Crystals of space group P4_2/nmc: calculated lattice parameter a, shear modulus and elastic constant C11

We calculate the lattice parameter a, shear modulus and elastic constant C11 of 8 crystals of space group P4_2/nmc with r2SCAN+D3(BJ) in the unnamed plane-wave code, and the table below gives the results.

| crystal | a (Å) | shear modulus (GPa) | C11 (GPa) |
|---|---|---|---|
| SnS2 | 3.76 | 15 | 106.0 |
| SiS2 | 3.36 | 23 | 190.9 |
| CdI2 | 4.40 | 6 | 31.5 |
| CuI2 | 3.96 | 7 | 37.9 |
| HgI2 | 4.42 | 5 | 31.2 |
| GeS2 | 3.47 | 19 | 156.2 |
| MgI2 | 4.34 | 6 | 32.4 |
| ZnI2 | 4.15 | 9 | 49.4 |

In most cases, a larger lattice parameter a goes with a lower elastic constant C11. ZnI2 and CuI2 go against this tendency. The lattice parameter a of ZnI2 is larger (4.15 Å against 3.96 Å), yet its elastic constant C11 is higher (49.4 GPa against 37.9 GPa).

Of all entries, HgI2 shows the largest lattice parameter a (4.42 Å) and SiS2 the smallest lattice parameter a (3.36 Å). The series SiS2 3.36 Å, GeS2 3.47 Å, SnS2 3.76 Å replaces one element by the next one down the group, and each step raises the lattice parameter a. Among the crystals that contain sulfur, 3 in all, the mean lattice parameter a is 3.53 Å. For the rest it is 4.25 Å.